For 13 crystals of three elements, the table gives the net spin moment per atom outside the frozen 4f shells, volume per atom and formation energy as PBE calculations in VASP yield them. The formula alone determines the mean atomic mass, so this column is not a calculated result.

| crystal | structure | net moment per atom, without frozen 4f (μB) | mean atomic mass (u) | volume per atom (Å³) | formation energy (eV/atom) |
|---|---|---|---|---|---|
| Er5Ni2Bi | I4/mcm | 0.0 | 145 | 24.32 | -0.47 |
| Er3CrRh2 | Fd-3m | 0.0 | 127 | 20.52 | -0.43 |
| Ho3Co3Hg | Cmcm | 0.0 | 125 | 19.50 | -0.26 |
| Nd3Ga9Ni2 | Immm | 0.0 | 84 | 18.77 | -0.56 |
| HoAlFe | Amm2 | 0.5 | 83 | 17.83 | -0.31 |
| NdNi2As2 | P4/nmm | 0.0 | 82 | 16.78 | -0.83 |
| PrNiP | P6_3/mmc | 0.0 | 77 | 18.69 | -1.14 |
| Er4V4Al7 | I4/mmm | 0.3 | 71 | 19.61 | -0.17 |
| HoCo5Si | P6_3/mmc | 0.7 | 70 | 12.95 | -0.22 |
| Tm3Co11B4 | P6/mmm | 0.4 | 67 | 11.64 | -0.39 |
| ErCoSi3 | Cmmm | 0.0 | 62 | 16.15 | -0.65 |
| Pr4Fe3B6 | R-3m | 0.2 | 61 | 14.89 | -0.27 |
| Nd2Co17B3 | R-3m | 1.0 | 60 | 12.17 | -0.03 |

The formation energy ranges from -1.14 eV/atom for PrNiP to -0.03 eV/atom for Nd2Co17B3. The net spin moment per atom outside the frozen 4f shells and the formation energy mostly rise together in this table. Tm3Co11B4 and Ho3Co3Hg run against this trend: Tm3Co11B4 has the larger net spin moment per atom outside the frozen 4f shells (0.4 μB against 0.0 μB), yet its formation energy is lower, -0.39 eV/atom against -0.26 eV/atom. Of the crystals in the table, 4 contain nickel. Their mean formation energy is -0.75 eV/atom, against -0.30 eV/atom for the remainder.

PBE usually gives volumes slightly larger than measured, and so densities slightly too low.